## Computed maximum atomic spin moments for crystals that contain cobalt

Calculated with optB86b-vdW in VASP, the maximum atomic spin moments of 8 crystals that contain cobalt are summarized in the following table. Each structure had been relaxed with PBEsol before the present calculations. Unlike the other columns, the mean atomic mass is obtained from the formula rather than from the calculations.

| crystal | mean atomic mass (u) | max. spin moment of an atom (μB) |
|---|---|---|
| Co3Pt (Cmmm) | 93 | 1.77 |
| Co3Ni3Pt2 (C2/m) | 93 | 1.69 |
| CoRh2 (fluorite) | 88 | 1.78 |
| CoRu2 (fluorite) | 87 | 0.93 |
| Co4PtRu2Si2Ge2 (P3m1) | 76 | 0.84 |
| Co8PdRu (P2/m) | 68 | 1.69 |
| CoCu2 (fluorite) | 62 | 1.41 |
| ZrVCo4Si4 (C2/m) | 49 | 0.41 |

With few exceptions, the mean atomic mass is higher where the maximum atomic spin moment is larger. One departure from this trend involves Co8PdRu and CoRu2: although the maximum atomic spin moment of Co8PdRu is larger (1.69 μB versus 0.93 μB), its mean atomic mass, 68 u, is lower than that of CoRu2, 87 u. The maximum atomic spin moment ranges from 0.41 μB for ZrVCo4Si4 to 1.78 μB for CoRh2.